Computed volume per atom and maximum atomic spin moment for a set of crystals of three elements

We calculated the volume per atom and maximum atomic spin moment of 9 crystals of three elements with PBE, using VASP, and the results are collected in the following table. Only the mean atomic mass is taken directly from the formula rather than from the calculations.

<table>
<tr><th>crystal</th><th>structure</th><th>volume per atom (Å³)</th><th>mean atomic mass (u)</th><th>max. spin moment of an atom (μB)</th></tr>
<tr><td>Y5CoSb3</td><td>P6_3/mcm</td><td>25.57</td><td>97</td><td>0.33</td></tr>
<tr><td>Cr2Ru3Si</td><td>P6_3/mmc</td><td>14.03</td><td>73</td><td>1.98</td></tr>
<tr><td>CrAl2Ga3</td><td>R-3c</td><td>15.12</td><td>53</td><td>0.00</td></tr>
<tr><td>La2Mn9Ru5</td><td>I-42m</td><td>16.19</td><td>80</td><td>3.58</td></tr>
<tr><td>Mn2HN</td><td>R-3m</td><td>7.63</td><td>31</td><td>1.88</td></tr>
<tr><td>Fe9Ni3C5</td><td>P-62m</td><td>9.13</td><td>43</td><td>1.59</td></tr>
<tr><td>LuMnGe</td><td>Pnma</td><td>18.31</td><td>101</td><td>3.08</td></tr>
<tr><td>K3Mo2Cl9</td><td>P6_3/mmc</td><td>28.06</td><td>45</td><td>1.61</td></tr>
<tr><td>V3Cr2C</td><td>P4_132</td><td>11.62</td><td>45</td><td>0.00</td></tr>
</table>

Crystals with a higher mean atomic mass tend to have a larger volume per atom as well. One departure from the trend involves La2Mn9Ru5 and K3Mo2Cl9: La2Mn9Ru5 has the higher mean atomic mass of the two (80 u versus 45 u) but the smaller volume per atom (16.19 Å³ versus 28.06 Å³).